### Effective hole mass and band gap across crystals that contain zinc

This table lists the effective hole mass and band gap of 9 crystals that contain zinc. We calculate all values with r2SCAN in VASP 6.6.1.

```
crystal      structure  hole mass (mₑ)  band gap (eV)
ZnF2            P6_222            2.04           4.82
Na6ZnSe3S       P6_3mc            0.69           2.51
Zn4CdS5           P3m1            0.68           1.95
ZnGa2S4            I-4            0.49           2.94
MgZn2SeS2        I-4m2            0.48           2.60
Mg3ZnW4N8         C2/m            0.43           0.90
Zn2Cd2HgS5         R3m            0.40           1.05
ZnCd9Hg2S12         Cm            0.36           1.27
Zn3HgSe4            Cm            0.26           0.97
```

ZnF2 has the largest band gap in the table, at 4.82 eV, and Mg3ZnW4N8 has the smallest, at 0.90 eV. A larger band gap generally goes with a larger effective hole mass in this table. ZnGa2S4 and Na6ZnSe3S run against this tendency: ZnGa2S4 has the larger band gap (2.94 eV against 2.51 eV), yet its effective hole mass is smaller (0.49 mₑ against 0.69 mₑ). The mean band gap is 1.10 eV among the 3 crystals that contain mercury and 2.62 eV among the others. Whether all of these crystals can be made lies outside what these calculations show. Some are known only on paper.